For 8 crystals of space group Cm, the following table gives the band gaps as calculated with rSCAN in VASP. For the structures, we rely on a prior relaxation with r2SCAN. The formula fixes the mean atomic mass, so this column does not depend on the calculations.

```
crystal,mean atomic mass (u),band gap (eV)
Al4GaInN6,31.4,2.813
Zn5Se2S3,58.1,2.235
TaVMoO8,41.4,1.313
Zn3CdTeSe2S,78.3,1.299
MgZnGe2O6,33.1,1.014
Si5Sn2C3,41.4,0.271
HfTaC2,95.9,0.000
WMoAs2P2,81.9,0.000
```

The band gap and the mean atomic mass largely run against each other: a larger band gap usually comes with a lower mean atomic mass. Zn5Se2S3 and MgZnGe2O6 go against this tendency: Zn5Se2S3 has the larger band gap (2.235 eV against 1.014 eV), yet its mean atomic mass is higher (58.1 u against 33.1 u).

The same happens for Zn3CdTeSe2S and Si5Sn2C3. Here Zn3CdTeSe2S has the larger band gap of the two, 1.299 eV against 0.271 eV for Si5Sn2C3, and yet its mean atomic mass is higher, at 78.3 u compared with 41.4 u. With 1.313 eV and 1.299 eV, the band gap of TaVMoO8 and Zn3CdTeSe2S is almost equal, while the mean atomic mass is 41.4 u for TaVMoO8 and 78.3 u for Zn3CdTeSe2S.